mBJ calculations in VASP supplied the band gaps of the 14 crystals that contain titanium in the following table. Before these calculations, all structures were relaxed with PBEsol. The mean atomic mass is fixed by the composition and is not an outcome of the calculations.

| crystal | structure | band gap (eV) | mean atomic mass (u) |
|---|---|---|---|
| Zr3TiO8 | P-43m | 4.34 | 37.5 |
| Mg2ZrTiO6 | R3 | 4.34 | 28.4 |
| HfTiO4 | Pc | 4.19 | 48.4 |
| ZrHf2TiO8 | Pm | 4.06 | 52.0 |
| TiSiSn2O8 | I-4m2 | 3.86 | 36.8 |
| Sr2ZrTiO6 | Amm2 | 3.61 | 41.0 |
| ZrTiCd2O6 | R3 | 3.56 | 46.0 |
| ZrHf2TiO8 | P-4m2 | 3.39 | 52.0 |
| TiO2 | Pbca | 3.27 | 26.6 |
| ZrTi3O8 | Cm | 3.22 | 30.2 |
| MgTiO3 | cubic perovskite | 3.04 | 24.0 |
| ZrTiPb2O6 | P4/mcc | 2.66 | 64.9 |
| TiPbSeO2 | P4mm | 1.16 | 73.2 |
| Ti2GaCuO6 | R3 | 0.89 | 32.5 |

Between mean atomic mass and band gap the table reveals no consistent trend. These results do not indicate which of the crystals can be prepared. Some of them have so far existed only on paper.